The table below lists the density of states near the Fermi level and defect formation energy of 17 nitrogen vacancies, calculated with r2SCAN in VASP.

| crystal | crystal structure | defect | DOS within 0.4 eV of the Fermi level (states/eV per atom) | defect formation energy (eV) |
|---|---|---|---|---|
| Zr4N3 | R3m | N vacancy (site 3 of 3), cell of 27 atoms | 0.477 | -0.3 |
| RuMoN2 | P6_3/mmc | N vacancy, cell of 31 atoms | 0.659 | -0.1 |
| In8As5N3 | I-4m2 | N vacancy (site 1 of 2), cell of 31 atoms | 0.236 | 0.6 |
| WMo7N8 | Pmm2 | N vacancy (site 3 of 4), cell of 31 atoms | 0.382 | 1.6 |
| WMoN2 | Pmc2_1 | N vacancy (next to 2 Mo and 4 W), cell of 31 atoms | 0.373 | 2.1 |
| Hf2Ti2C3N | R-3m | N vacancy, cell of 31 atoms | 0.226 | 3.0 |
| HfTaNb4N6 | Amm2 | N vacancy (next to 5 Nb and 1 Ta), cell of 23 atoms | 0.310 | 3.0 |
| Hf2Ti3CN4 | R-3m | N vacancy (next to 6 Ti), cell of 39 atoms | 0.354 | 3.1 |
| ZrTi4N5 | C2/m | N vacancy (next to 6 Ti), cell of 29 atoms | 0.420 | 3.2 |
| ZrTi2N3 | P-3m1 | N vacancy (next to 3 Ti and 3 Zr), cell of 23 atoms | 0.413 | 3.4 |
| Ti2AlN3 | C2/m | N vacancy (site 3 of 4), cell of 35 atoms | 0.256 | 3.4 |
| Zr3CN2 | I4/mmm | N vacancy, cell of 29 atoms | 0.253 | 3.7 |
| Zr2HfN3 | Cm | N vacancy (site 6 of 6), cell of 35 atoms | 0.269 | 3.8 |
| HfTiN2 | P4/mmm | N vacancy (next to 4 Hf and 2 Ti), cell of 31 atoms | 0.414 | 3.9 |
| Zr3InN2 | P6_3/mmc | N vacancy, cell of 35 atoms | 0.462 | 3.9 |
| HfTi7N4 | Amm2 | N vacancy (site 1 of 3), cell of 23 atoms | 0.561 | 4.6 |
| TaNb3VN5 | P3m1 | N vacancy (site 4 of 5), cell of 39 atoms | 0.190 | 4.9 |

The defect formation energy does not follow the density of states near the Fermi level in any clear way here. Of all entries, the N vacancy in TaNb3VN5 has the lowest density of states near the Fermi level at 0.190 states/eV per atom, and the N vacancy in RuMoN2 the highest at 0.659 states/eV per atom.

Defect energies are for neutral defects, with atoms exchanged with the pure elements.